### Crystals of space group R-3m: calculated band gap, lattice parameter a and density

The band gap, lattice parameter a and density in this table belong to 7 crystals of space group R-3m and result from calculations with PBEsol+U in Quantum ESPRESSO. You do not need a calculation for the mean atomic mass, since the formula already gives it.

| crystal | mean atomic mass (u) | band gap (eV) | a (Å) | density (g/cm³) |
|---|---|---|---|---|
| ScAuO2 | 68.5 | 1.81 | 3.21 | 8.4 |
| InCuO2 | 52.6 | 0.68 | 3.30 | 6.4 |
| GaCuO2 | 41.3 | 1.30 | 2.98 | 6.2 |
| ScAgO2 | 46.2 | 2.16 | 3.19 | 5.7 |
| CuScO2 | 35.1 | 2.82 | 3.20 | 4.6 |
| LiCrO2 | 22.7 | 2.45 | 2.93 | 4.3 |
| LiScO2 | 21.0 | 3.79 | 3.18 | 2.8 |

InCuO2 has the largest lattice parameter a in the table, 3.30 Å, and LiCrO2 has the smallest, 2.93 Å. Sort the table by mean atomic mass, and the lattice parameter a mostly increases along with it. ScAuO2 does not fit this tendency: its mean atomic mass is higher than that of InCuO2 (68.5 u against 52.6 u), yet its lattice parameter a is smaller, 3.21 Å against 3.30 Å. The mean lattice parameter a is 3.20 Å for the 4 crystals that contain scandium and 3.07 Å for the rest.